### Crystals that contain potassium, mean nearest-neighbour distance and effective electron mass

I ran RPBE calculations in SIESTA on 11 crystals that contain potassium to get their mean nearest-neighbour distance and effective electron mass. The table gives the results.

\begin{tabular}{lrrr}
\hline
crystal & structure & mean nearest-neighbour distance (Å) & electron mass (mₑ) \\
\hline
K2CuBiBr6 & Fm-3m & 2.962 & 0.3 \\
KNaNbSbO6 & F-43m & 2.179 & 0.3 \\
KAsO2 & R-3m & 2.405 & 0.4 \\
KCdF3 & cubic perovskite & 2.455 & 0.4 \\
KZnF3 & cubic perovskite & 2.280 & 0.4 \\
KCaF3 & cubic perovskite & 2.464 & 0.6 \\
K2TaNbO6 & R3m & 2.096 & 0.8 \\
KLaHf2O6 & Amm2 & 2.218 & 0.9 \\
KYHf2O6 & Amm2 & 2.160 & 1.2 \\
KHf2BiO6 & Pmm2 & 2.178 & 1.3 \\
KTaO3 & R-3 & 2.096 & 3.1 \\
\hline
\end{tabular}

As a rule, a larger effective electron mass goes with a smaller mean nearest-neighbour distance in this table. Compare KCaF3 with KNaNbSbO6: the first has the larger effective electron mass (0.6 mₑ against 0.3 mₑ) and still the larger mean nearest-neighbour distance (2.464 Å against 2.179 Å).